Each row of the table corresponds to one of 16 crystals of space group P-3m1 and gives its mean nearest-neighbour distance, formation energy and density. The values were calculated with rev-vdW-DF2 using VASP 6.6.1.

| crystal | mean nearest-neighbour distance (Å) | formation energy (eV/atom) | density (g/cm³) |
|---|---|---|---|
| Ga2FeS4 | 2.29 | -0.6252 | 3.865 |
| SiGeC | 1.93 | 0.1268 | 4.160 |
| Sc2Ge2Se3S2 | 2.68 | -1.1077 | 4.456 |
| NbSiC2 | 2.02 | 0.1349 | 5.113 |
| GeSb4Te7 | 3.03 | -0.1262 | 6.358 |
| Ga2Sn2Te5 | 2.94 | -0.2133 | 6.376 |
| Ga4GeTe7 | 2.82 | -0.1590 | 6.415 |
| ZrPtSe4 | 2.61 | -0.8711 | 7.265 |
| WSnSe4 | 2.64 | -0.2146 | 7.332 |
| ReWS4 | 2.41 | -0.6754 | 7.764 |
| Pb2Sb2O5 | 2.42 | -1.0591 | 8.182 |
| Pt2MoSe6 | 2.54 | -0.3382 | 8.416 |
| Au2Ge2Te5 | 2.90 | -0.0532 | 8.443 |
| WMoTe3Se | 2.68 | -0.2404 | 8.494 |
| W2Se3S | 2.50 | -0.6472 | 8.845 |
| WTeSe | 2.62 | -0.2713 | 9.409 |

Among the crystals listed, the largest mean nearest-neighbour distance belongs to GeSb4Te7 (3.03 Å) and the smallest mean nearest-neighbour distance to SiGeC (1.93 Å). There is no evident connection between the mean nearest-neighbour distance and the density of the crystals listed here. With mean nearest-neighbour distances of 2.68 Å and 2.64 Å, Sc2Ge2Se3S2 and WSnSe4 are almost alike in this respect, yet their densities differ clearly, at 4.456 g/cm³ and 7.332 g/cm³.